**Calculated density of states near the Fermi level and maximum atomic spin moment for crystals that contain copper**

The table below lists the density of states near the Fermi level and maximum atomic spin moment of 13 crystals that contain copper, all calculated with PBE in GPAW 26.7.0. Before these calculations, the crystal structures had been relaxed with PBEsol.

| crystal | structure | DOS within 0.2 eV of the Fermi level (states/eV per atom) | max. spin moment of an atom (μB) |
|---|---|---|---|
| CuMoN2 | P6_3/mmc | 0.673 | 0.3 |
| CoCuPd | P-3m1 | 0.918 | 1.8 |
| CoCu | P4/nmm | 0.863 | 1.5 |
| AlCoCu | Imma | 0.553 | 1.0 |
| FeCo3Cu3Mo | P-4m2 | 1.013 | 2.7 |
| CoCu3 | Pmm2 | 0.827 | 1.4 |
| CoCu | R-3m | 0.920 | 1.6 |
| LaCoCuSi2 | I-4m2 | 0.694 | 0.6 |
| CoCu2 | I4/mmm | 0.793 | 1.6 |
| NiCu | P4/nmm | 1.056 | 0.4 |
| CoCu | Pmmn | 0.860 | 1.5 |
| Co2Cu | P-3m1 | 0.718 | 1.6 |
| BaYFeCuO5 | P4mm | 0.229 | 3.4 |

Of all the crystals listed, BaYFeCuO5 has the largest maximum atomic spin moment, 3.4 μB, while CuMoN2 has the smallest, 0.3 μB. There is no obvious tendency linking maximum atomic spin moment and density of states near the Fermi level among these crystals.